We report the maximum atomic spin moments of 7 crystals that contain iodine. The values were obtained from PBE calculations in GPAW 26.7.0. Structural relaxation was carried out earlier with a separate method, rev-vdW-DF2. Unlike the other columns, the mean atomic mass was not calculated but taken from the formula.

| crystal | structure | max. spin moment of an atom (μB) | mean atomic mass (u) |
|---|---|---|---|
| MnI2 | C2/m | 4.22 | 102.9 |
| CrPI | P-6m2 | 3.37 | 70.0 |
| Cr2TeI2O | Pmm2 | 3.14 | 83.6 |
| CrPI | R3m | 2.19 | 70.0 |
| MoPI | P-6m2 | 1.48 | 84.6 |
| NiI2 | R-3m | 1.27 | 104.2 |
| Ti2I3Cl3 | Amm2 | 0.00 | 72.8 |

In this table, the mean atomic mass and the maximum atomic spin moment show no clear relation. A similar mean atomic mass does not guarantee a similar maximum atomic spin moment. MnI2 and NiI2 have a mean atomic mass of 102.9 u and 104.2 u but a maximum atomic spin moment of 4.22 μB and 1.27 μB. Of all crystals listed, MnI2 has the largest maximum atomic spin moment (4.22 μB), while Ti2I3Cl3 has the smallest maximum atomic spin moment (0.00 μB).